I've put the substitution energy and change in volume per atom of 16 point defects in crystals that contain tellurium into the table below. The figures come from PBEsol calculations run in VASP 6.6.1.

```
crystal     crystal structure                      defect  substitution energy (eV)  change in volume (%)
BeTeO4                    I-4  In-doped, cell of 30 atoms                       3.2                 7.739
BeCd2Te3                 P3m1   I-doped, cell of 24 atoms                       0.7                 3.158
Cd3Te2Se                 P3m1   I-doped, cell of 36 atoms                       0.6                 2.445
Cd4TeSeS2                Pmm2  Cl-doped, cell of 32 atoms                       0.3                 1.075
TeSe5                      P1  Sb-doped, cell of 30 atoms                      -0.1                 0.240
CdSiTeC                  P3m1  Ga-doped, cell of 36 atoms                      -0.4                 0.168
Ba2ZnTeO6               Fm-3m   Y-doped, cell of 30 atoms                      -0.7                 0.003
LaTe                rock salt   I-doped, cell of 32 atoms                       0.8                -0.072
ZnCd3TeSe3               P3m1  Sb-doped, cell of 32 atoms                       1.5                -0.225
Mg4TeS3                  P3m1  Sb-doped, cell of 32 atoms                       1.8                -0.328
HgCdTe2                 P-4m2  Sb-doped, cell of 32 atoms                       1.1                -0.400
SnPbTe2                  R-3m  Bi-doped, cell of 28 atoms                       1.2                -0.418
ScTaGe2Te2               P4mm  Si-doped, cell of 24 atoms                       0.0                -0.545
Cd2TeSe                  P3m1   S-doped, cell of 36 atoms                       0.0                -0.671
MgZnCdTe3              P6_3mc  As-doped, cell of 36 atoms                       1.6                -1.517
ZnHgTeSe                  R3m   P-doped, cell of 28 atoms                       0.5                -3.066
```

Comparing substitution energy with change in volume per atom across these crystals, I find no recognisable pattern. In-doped BeTeO4 has the highest substitution energy in the table, at 3.2 eV, and Y-doped Ba2ZnTeO6 the lowest, at -0.7 eV.

The defect energies are for neutral defects, with atoms exchanged with the pure elements.